Computed density of states near the Fermi level and maximum atomic spin moment across crystals that contain lithium

Using GPAW 26.7.0 with PBEsol, we computed the density of states near the Fermi level and maximum atomic spin moment for a set of 6 crystals that contain lithium, listed in the table that follows. Unlike the other columns, the mean atomic mass is taken straight from the formula.

| crystal | mean atomic mass (u) | DOS within 0.2 eV of the Fermi level (states/eV per atom) | max. spin moment of an atom (μB) |
|---|---|---|---|
| NaLiFe2Bi2 (P4mm) | 93.3 | 0.4 | 2.453 |
| Li4TiH4 (I4/m) | 8.9 | 0.3 | 1.162 |
| LiMnAgS2 (I-4m2) | 46.8 | 0.3 | 3.746 |
| LiTiFePt (F-43m) | 76.4 | 1.0 | 0.892 |
| Li2Cr2CS (P4mm) | 27.0 | 0.7 | 0.223 |
| Li2TiAu (P4/mmm) | 64.7 | 0.7 | 0.905 |

As a rule, though not without exceptions, a crystal with a higher density of states near the Fermi level in this table has a smaller maximum atomic spin moment. An exception to this trend shows up with NaLiFe2Bi2 and Li4TiH4. Although NaLiFe2Bi2 has the higher density of states near the Fermi level of the two (0.4 states/eV per atom against 0.3 states/eV per atom), its maximum atomic spin moment is larger, at 2.453 μB against 1.162 μB.

Not every crystal here is known to be makeable. Calculations of this kind can't settle that, and some exist only on paper.